For this exercise, the volume per atom, density and formation energy of 10 crystals that contain molybdenum were calculated with PBEsol, using VASP, and collected in the table below.

| crystal | structure | volume per atom (Å³) | density (g/cm³) | formation energy (eV/atom) |
|---|---|---|---|---|
| HfMoCN | P-6 | 11.651 | 10.706 | −0.731 |
| Ta3MoO6 | R3 | 11.139 | 10.954 | −2.117 |
| Mg4MoN4 | P-43m | 12.516 | 3.674 | −0.264 |
| TiCo4Mo | Pmma | 11.659 | 9.010 | −0.170 |
| HfTiWMoSi4 | Pm | 15.076 | 8.515 | −0.377 |
| TiMoSi4 | P4/mmm | 13.560 | 5.228 | −0.556 |
| NbAl10Mo | P312 | 15.578 | 4.074 | −0.230 |
| Ag3Ir3W4Mo2 | Pm | 15.151 | 16.691 | 0.195 |
| RuMo3Si8 | Cmmm | 14.924 | 5.689 | −0.245 |
| ZrTi3MoN5 | R3m | 9.894 | 6.727 | −1.607 |

Of all entries, Ag3Ir3W4Mo2 had the highest formation energy (0.195 eV/atom) and Ta3MoO6 the lowest formation energy (−2.117 eV/atom). As a rule, though not without exceptions, the crystals with the larger volume per atom were also those with the higher formation energy. For HfTiWMoSi4 compared with TiCo4Mo, the tendency was reversed. The volume per atom was 15.076 Å³ against 11.659 Å³, while the formation energy was −0.377 eV/atom against −0.170 eV/atom, so HfTiWMoSi4 had the larger volume per atom and still the lower formation energy.